Films that contain niobium: minimum direct gap and surface energy

This table gives calculated values of the minimum direct gap and surface energy for 8 films that contain niobium. The calculations were carried out with PBE in VASP 6.6.1.

| crystal | crystal structure | film | minimum direct gap (eV) | surface energy (J/m²) |
|---|---|---|---|---|
| NaNbO3(10-11) | R-3 | 17.9 Å | 3.961 | 0.569 |
| ScNbO4(001) | I4_1/a | 5.3 Å | 3.767 | 0.563 |
| Y2ScNbO7(010) | Cm | 4.8 Å | 3.201 | 1.220 |
| NbGaO4(100) | Cmmm | 6.5 Å | 1.976 | 1.026 |
| NbAlO4(010) | Cmmm | 13.2 Å | 1.673 | 0.300 |
| NbCuO3(100) | C2/m | 10.2 Å | 1.415 | 0.350 |
| LiNbS3(11-20) | R3c | 9.5 Å | 1.251 | 0.229 |
| Nb2S5(100) | C2 | 11.7 Å | 0.752 | 0.135 |

In this set, Y2ScNbO7(010) stands at the top in surface energy, with 1.220 J/m², and Nb2S5(100) at the bottom, with 0.135 J/m². A larger minimum direct gap usually goes together with a higher surface energy in this table. Not every pair follows this rule. With 3.961 eV against 3.201 eV, NaNbO3(10-11) has a larger minimum direct gap than Y2ScNbO7(010), but its surface energy is lower: 0.569 J/m² compared with 1.220 J/m².